Computed effective hole mass and formation energy of crystals of three elements

We calculate the effective hole mass and formation energy of 8 crystals of three elements with PBEsol in GPAW and collect the values in the table below.

| crystal | hole mass (mₑ) | formation energy (eV/atom) |
|---|---|---|
| Ge2SnC3 (Cm) | 0.32 | 0.5484 |
| Al4SbAs3 (I-42m) | 0.21 | -0.3392 |
| Ga3In5Se8 (C2) | 0.25 | -0.4110 |
| Al5As2P3 (Imm2) | 0.30 | -0.5149 |
| CaIn2Se4 (I-4) | 1.01 | -0.8671 |
| HfSi5N8 (Pm) | 1.17 | -1.1134 |
| AlAgCl4 (P-42c) | 1.60 | -1.2086 |
| KGaF4 (I-4m2) | 3.72 | -2.6083 |

Crystals with a larger effective hole mass mostly have a lower formation energy. Ge2SnC3 and Ga3In5Se8 go against this tendency: Ge2SnC3 has the larger effective hole mass (0.32 mₑ against 0.25 mₑ), yet its formation energy is higher (0.5484 eV/atom against -0.4110 eV/atom). Al4SbAs3 shows the smallest effective hole mass, 0.21 mₑ, and KGaF4 the largest, 3.72 mₑ.